**Net spin moment per atom and degree of spin polarisation near the Fermi level of crystals of space group P4mm that contain antimony**

I calculated the net spin moment per atom and degree of spin polarisation near the Fermi level of 10 crystals of space group P4mm that contain antimony with PBEsol in GPAW, and the results are in the table below. One limitation is that calculations of this kind can't tell whether all these crystals can be made. Some of them have only been described on paper.

| crystal | net moment per atom (μB) | degree of spin polarisation (%) |
|---|---|---|
| TiSbO3 | 0.15 | 57 |
| FeCu2MoSb2 | 0.41 | 48 |
| Fe4SbAs | 1.16 | 49 |
| Co3Ni3Sb2 | 0.15 | 22 |
| VFeCu2Sb2 | 0.75 | 15 |
| Mn2Cu2SbAs | 0.04 | 3 |
| Mn2Au2SbAs | 0.05 | 10 |
| CrFeCu2Sb2 | 1.01 | 44 |
| Mn2Ag2SbAs | 0.03 | 5 |
| CoNiSb2O6 | 0.10 | 15 |

Fe4SbAs has the largest net spin moment per atom in the table, 1.16 μB, and Mn2Ag2SbAs the smallest, 0.03 μB. On the whole, the degree of spin polarisation near the Fermi level tends to be higher where the net spin moment per atom is larger. Compare CrFeCu2Sb2 and TiSbO3: the net spin moment per atom is larger for CrFeCu2Sb2 (1.01 μB, against 0.15 μB), but the degree of spin polarisation near the Fermi level is lower (44 %, against 57 %). No uniform trend of the net spin moment per atom accompanies the steps down the group in Mn2Cu2SbAs 0.04 μB, Mn2Ag2SbAs 0.03 μB, Mn2Au2SbAs 0.05 μB. On average, the net spin moment per atom is 0.83 μB for the 4 crystals that contain iron and 0.09 μB for the remaining ones.